## Computed formation energy and band gap of crystals that contain thallium

Listed: 8 crystals that contain thallium, with their formation energy and band gap from AM05 calculations in VASP.

```
crystal,formation energy (eV/atom),band gap (eV)
TlPt5As (P4/mmm),-0.144,0.0
GaTlSeS (R3m),-0.417,0.0
Na3Tl2Ag3Se4 (Cm),-0.458,1.1
InTlSeS (R3m),-0.473,0.2
InTlPb2I6 (Amm2),-0.656,1.9
TlPbI3 (Cmcm),-0.700,2.1
TiTl2F6 (P-3m1),-2.687,3.9
KTiTlF6 (P3m1),-2.939,3.8
```

Formation energy and band gap mostly run opposite: a higher formation energy usually means a smaller band gap. This does not hold for Na3Tl2Ag3Se4 and InTlSeS. The formation energy of Na3Tl2Ag3Se4, -0.458 eV/atom, exceeds the -0.473 eV/atom of InTlSeS, but the band gap of Na3Tl2Ag3Se4 is larger: 1.1 eV against 0.2 eV.